Listed here are 17 crystals of three elements with their transverse speed of sound, shear modulus, elastic constant C12 and elastic constant C13, calculated with PBEsol in the unnamed code.

```
crystal	structure	transverse speed of sound (km/s)	shear modulus (GPa)	C12 (GPa)	C13 (GPa)
HfTiO4	P6_3	2.28	16	78	74.75
ThRb2F6	P-62m	1.85	19	35	21.64
AlInAs2	R3m	2.59	32	41	35.02
Nb2AlN	R-3m	2.19	32	117	164.89
Ga2GeS	I-42d	2.74	35	50	45.02
Sc2Ni3S2	R-3m	3.06	51	75	75.71
In2Ni3Cu	P-6m2	2.58	56	98	75.05
AlNiCu	P3m1	2.94	59	109	97.02
AlCuIr	P3m1	2.67	83	133	119.34
V2Ru3Ge2	R3m	3.05	85	178	162.53
LiCoO2	R-3m	4.19	90	112	73.16
Ta2CS	R-3m	2.88	104	108	176.89
TaCo2Cu	P4/mmm	3.07	119	155	204.38
Ta2BP	R-3m	3.31	132	111	163.93
Al2W5Mo	P-4m2	3.17	147	128	135.74
ZrVN2	P4/mmm	4.79	156	224	88.51
YHfN2	R-3m	4.12	165	109	129.49
```

The elastic constant C13 tends to be higher in crystals whose elastic constant C12 is higher. For ZrVN2 and Ta2CS the order is not as expected. ZrVN2 has a higher elastic constant C12 (224 GPa against 108 GPa) and a lower elastic constant C13 (88.51 GPa against 176.89 GPa). Crystals that contain nitrogen (3 of them) have a mean elastic constant C12 of 150 GPa, compared with 101 GPa for the others. Although AlNiCu and Ta2CS have similar elastic constants C12, 109 GPa and 108 GPa, their elastic constants C13 of 97.02 GPa and 176.89 GPa are clearly different. The elastic constant C12 is highest for ZrVN2 and lowest for ThRb2F6.